### Calculated Poisson's ratio and shear modulus for crystals of space group Cm

For 15 crystals of space group Cm, Poisson's ratio and shear modulus were calculated with PET-OMAD-S, using UPET. The table gives the results.

<table>
<tr><th>crystal</th><th>Poisson's ratio</th><th>shear modulus (GPa)</th></tr>
<tr><td>Cd4TeSe3</td><td>0.36</td><td>14</td></tr>
<tr><td>ZnCd4S5</td><td>0.36</td><td>19</td></tr>
<tr><td>YAlGaInN4</td><td>0.35</td><td>46</td></tr>
<tr><td>Mg2TeS</td><td>0.35</td><td>14</td></tr>
<tr><td>YAl2In3N6</td><td>0.32</td><td>56</td></tr>
<tr><td>Ge7Sn3Pb2</td><td>0.31</td><td>21</td></tr>
<tr><td>Al2InBi2As</td><td>0.30</td><td>20</td></tr>
<tr><td>In4BP5</td><td>0.29</td><td>35</td></tr>
<tr><td>Si2GeSnC2</td><td>0.27</td><td>72</td></tr>
<tr><td>GaAlN2</td><td>0.26</td><td>107</td></tr>
<tr><td>Zr3Hf5N8</td><td>0.26</td><td>146</td></tr>
<tr><td>AlGa3Te2S4</td><td>0.21</td><td>19</td></tr>
<tr><td>InB7As3P5</td><td>0.21</td><td>92</td></tr>
<tr><td>B4Sb2AsP</td><td>0.20</td><td>91</td></tr>
<tr><td>Ge5SnC6</td><td>0.20</td><td>124</td></tr>
</table>

The table shows a tendency: a higher shear modulus goes mostly with a lower Poisson's ratio. The tendency does not always hold. For YAl2In3N6, the shear modulus is higher than for AlGa3Te2S4 (56 GPa against 19 GPa), and still its Poisson's ratio is higher (0.32 against 0.21). Averaged over the 3 crystals that contain tellurium, the shear modulus comes to 16 GPa. Over the others it comes to 69 GPa.